A table of crystals of space group Pmm2 with their density and mean nearest-neighbour distance

The table lists 8 crystals of space group Pmm2 with their density and mean nearest-neighbour distance, calculated with PET-OMAD-S in UPET 0.3.1. The mean atomic mass needs no calculation beyond the formula itself.

| crystal | mean atomic mass (u) | density (g/cm³) | mean nearest-neighbour distance (Å) |
|---|---|---|---|
| Al2InBP4 | 37.9 | 3.340 | 2.1972 |
| TiNbCu6 | 65.3 | 8.537 | 2.5242 |
| ZrTaC2 | 74.0 | 10.090 | 2.2545 |
| Ga5InAs6 | 76.1 | 5.357 | 2.4658 |
| NbMoAs2 | 84.7 | 8.580 | 2.5648 |
| Ga2In2SbAs3 | 89.5 | 5.537 | 2.5372 |
| AlGa2InSb4 | 96.0 | 5.295 | 2.6772 |
| Hf5W3Si6Ge2 | 109.9 | 11.026 | 2.6214 |

The largest mean nearest-neighbour distance belongs to AlGa2InSb4, at 2.6772 Å. The smallest belongs to Al2InBP4, at 2.1972 Å. A larger mean nearest-neighbour distance tends to go with a higher mean atomic mass in this table. For TiNbCu6 and ZrTaC2, the mean nearest-neighbour distance is 2.5242 Å and 2.2545 Å, and the mean atomic mass is 65.3 u and 74.0 u. Here the crystal with the larger mean nearest-neighbour distance has the lower mean atomic mass, against the tendency.